**Crystals of three elements: bulk modulus, longitudinal speed of sound and effective electron mass**

Listed below are the bulk modulus, longitudinal speed of sound and effective electron mass of 12 crystals of three elements. All values were obtained from calculations with PBEsol in VASP 6.6.1.

```
crystal,structure,bulk modulus (GPa),longitudinal speed of sound (km/s),electron mass (mₑ)
WSi2O6,C222,77.52,4.995,1.26
ScInN2,Pmmn,194.13,7.269,0.81
KLaS2,R-3m,40.48,4.504,0.66
Si3CO8,Cmmm,247.09,10.011,0.54
Si5SnN8,F-43m,274.65,10.376,0.47
MgZn3F8,Immm,109.29,5.986,0.46
CsYTe2,R-3m,29.61,3.171,0.43
Al2InP3,I-4m2,79.98,6.374,0.33
NaLiS,P4/nmm,37.41,5.965,0.31
Na8SO3,Pm-3m,40.60,5.676,0.31
Ba3MgO4,Pm-3m,84.17,5.034,0.25
Zn3SeS2,Imm2,74.01,5.023,0.14
```

The bulk modulus ranges from 29.61 GPa for CsYTe2 to 274.65 GPa for Si5SnN8. Crystals with a higher longitudinal speed of sound mostly have a higher bulk modulus as well. NaLiS and WSi2O6 run against this tendency. Although NaLiS has the higher longitudinal speed of sound (5.965 km/s, compared with 4.995 km/s for WSi2O6), its bulk modulus of 37.41 GPa is lower than the 77.52 GPa of WSi2O6. The 3 crystals that contain silicon have a mean bulk modulus of 199.75 GPa, the others one of 76.63 GPa.